# Poisson's ratio, volume per atom and bulk modulus of crystals of space group Pm that contain germanium

Below are 10 crystals of space group Pm that contain germanium with their Poisson's ratio, volume per atom and bulk modulus. We computed them with PET-OMat-S, using UPET.

| crystal | Poisson's ratio | volume per atom (Å³) | bulk modulus (GPa) |
|---|---|---|---|
| Si7Ge | 0.207 | 20.77 | 82.1 |
| Ge12SnC3 | 0.265 | 19.55 | 72.0 |
| Ir4SiGe3 | 0.323 | 15.68 | 182.4 |
| Pd3PtIr2Ge3 | 0.391 | 15.48 | 177.1 |
| Co3PtSi2Ge2 | 0.309 | 13.44 | 166.5 |
| Co2Pt2SiGe | 0.380 | 13.25 | 184.4 |
| CoNi6IrSi4Ge4 | 0.322 | 13.17 | 156.8 |
| Ni8Si5Ge3 | 0.332 | 12.69 | 152.1 |
| Co4Si3Ge | 0.292 | 12.12 | 175.4 |
| CoNi2Si2Ge | 0.337 | 12.05 | 167.3 |

The Poisson's ratio and the bulk modulus mostly go together: a higher Poisson's ratio usually means a higher bulk modulus. Ni8Si5Ge3 is an exception. Its Poisson's ratio is higher than that of Co4Si3Ge (0.332 against 0.292), but its bulk modulus is lower (152.1 GPa against 175.4 GPa).

The same holds for CoNi2Si2Ge and Ir4SiGe3. CoNi2Si2Ge has a higher Poisson's ratio than Ir4SiGe3 (0.337 and 0.323). Its bulk modulus, however, is lower (167.3 GPa and 182.4 GPa). For the 3 crystals that contain platinum, the Poisson's ratio averages 0.360. The remaining crystals average 0.297. In Poisson's ratio, Si7Ge sits at the bottom with 0.207. Pd3PtIr2Ge3 sits at the top with 0.391.